**Calculated lattice parameter c and volume per atom of crystals with the wurtzite structure**

Listed below are the lattice parameter c and volume per atom of 15 crystals with the wurtzite structure. All values were calculated at the SevenNet-0+D3(BJ) level, with SevenNet used throughout.

| crystal | c (Å) | volume per atom (Å³) |
|---|---|---|
| SiC | 5.0281 | 10.27 |
| ZnSe | 6.5824 | 22.78 |
| CdTe | 7.5597 | 34.80 |
| MgTe | 7.4796 | 33.02 |
| MgO | 5.0887 | 11.89 |
| ZnS | 6.2368 | 19.53 |
| GaP | 6.3074 | 20.14 |
| InP | 6.7666 | 25.44 |
| GaN | 5.2066 | 11.52 |
| ZnO | 5.2660 | 12.15 |
| InAs | 7.0599 | 28.40 |
| ZnTe | 7.0546 | 28.24 |
| GaAs | 6.6115 | 22.92 |
| AlAs | 6.5963 | 22.82 |
| CdS | 6.7861 | 25.31 |

The volume per atom ranges from 10.27 Å³ for SiC to 34.80 Å³ for CdTe. Where the lattice parameter c is larger, the volume per atom is mostly larger too. GaN goes against this: its lattice parameter c is larger than that of MgO (5.2066 Å against 5.0887 Å), yet its volume per atom is smaller (11.52 Å³ against 11.89 Å³). The 3 crystals that contain tellurium have a mean volume per atom of 32.02 Å³, while the mean for the others is 19.43 Å³.